In this round I calculated density of states near the Fermi level, band gap and surface energy for 10 films that contain oxygen using GPAW with LDA, and I list the values here.

| crystal | crystal structure | film | DOS within 0.2 eV of the Fermi level (states/eV per atom) | band gap (eV) | surface energy (J/m²) |
|---|---|---|---|---|---|
| TiNbO4(100) | P-42_1m | 4.7 Å | 0.591 | 0.000 | 1.3 |
| HfTi2N2O(110) | I4mm | 4.3 Å | 0.512 | 0.000 | 1.5 |
| CoPdO2(11-20) | R-3m | 4.2 Å | 0.871 | 0.000 | 2.0 |
| TaRuO4(100) | Cmmm | 6.4 Å | 0.799 | 0.000 | 1.5 |
| TiO(10-10) | P-62m | 11.4 Å | 0.581 | 0.000 | 2.4 |
| CuO(101) | P4_2/mmc | 5.0 Å | 0.630 | 0.000 | 0.8 |
| VO2(001) | P4_2/mnm | 6.8 Å | 0.649 | 0.000 | 1.6 |
| MoO2(001) | P4_2/mnm | 5.4 Å | 0.260 | 0.000 | 1.6 |
| WO2(100) | rutile | 9.9 Å | 0.363 | 0.000 | 2.1 |
| VIrO4(100) | Cmmm | 9.4 Å | 0.732 | 0.000 | 1.4 |

Of the crystals in the table, TiO(10-10) has the highest surface energy (2.4 J/m²) and CuO(101) the lowest surface energy (0.8 J/m²). The values of surface energy do not follow the density of states near the Fermi level in any obvious way.